We calculate band gap and bulk modulus for 7 crystals that contain oxygen with PBE+U+D3(BJ), using the unnamed plane-wave code, and list them below.

| crystal | structure | band gap (eV) | bulk modulus (GPa) |
|---|---|---|---|
| ScInCu2O4 | P-3m1 | 1.59 | 128.5 |
| WMoO4 | P-6m2 | 0.00 | 104.5 |
| Cu3AgO2 | R-3m | 0.24 | 82.4 |
| Mg5ZnO6 | P4/mmm | 3.24 | 162.0 |
| GaInCu2O4 | P-3m1 | 1.14 | 131.3 |
| AlInCu2O4 | P-3m1 | 1.49 | 138.3 |
| AgAu3O2 | R-3m | 0.83 | 71.9 |

Sorting by band gap roughly sorts by bulk modulus too: the larger the band gap, the higher the bulk modulus, on the whole. Compare AgAu3O2 with WMoO4: the band gap of AgAu3O2 is larger at 0.83 eV (against 0.00 eV), but its bulk modulus of 71.9 GPa is lower than the 104.5 GPa of WMoO4. These calculations do not show whether all of these crystals can be made. Some exist only on paper.